For 10 point defects in crystals that contain magnesium we ran TASK calculations in VASP 6.6.1. The table shows the resulting maximum atomic spin moment and maximum gap near the Fermi level. Before running these calculations, we relaxed all structures with r2SCAN.

```
crystal       crystal structure                               defect  max. spin moment of an atom (μB)  max. gap near the Fermi level (eV)
La2MgGeO6                   R-3           In-doped, cell of 40 atoms                               0.1                               5.545
MgO2                       Pa-3           Li-doped, cell of 48 atoms                               0.1                               5.045
MgZnAl2Ga2O8               Imm2  Mg-on-Ga antisite, cell of 28 atoms                               0.1                               5.665
Mg3MoN4                  Pmn2_1           Ag-doped, cell of 32 atoms                               0.3                               2.847
MgSiO3                     C2/c                             12.5% Sb                               0.3                               3.169
MgSiN2                   Pna2_1            B-doped, cell of 32 atoms                               0.3                               5.532
Mg2SiO4                   P-3m1           Bi-doped, cell of 42 atoms                               0.3                               3.830
MgMoO4                     C2/m           In-doped, cell of 24 atoms                               0.4                               4.019
MgSe                zinc blende           Pt-doped, cell of 54 atoms                               1.0                               2.733
MgAl2O4                    Cmcm           Fe-doped, cell of 42 atoms                               3.7                               2.247
```

If you compare pairs of crystals, the one with the larger maximum atomic spin moment mostly has the smaller maximum gap near the Fermi level. An example that breaks the pattern: In-doped MgMoO4 (maximum atomic spin moment 0.4 μB, maximum gap near the Fermi level 4.019 eV) and Ag-doped Mg3MoN4 (maximum atomic spin moment 0.3 μB, maximum gap near the Fermi level 2.847 eV). Although the maximum atomic spin moment of In-doped MgMoO4 is larger, its maximum gap near the Fermi level is larger. The Mg-on-Ga antisite in MgZnAl2Ga2O8 comes out on top in maximum gap near the Fermi level, at 5.665 eV, while Fe-doped MgAl2O4 sits at the bottom with 2.247 eV.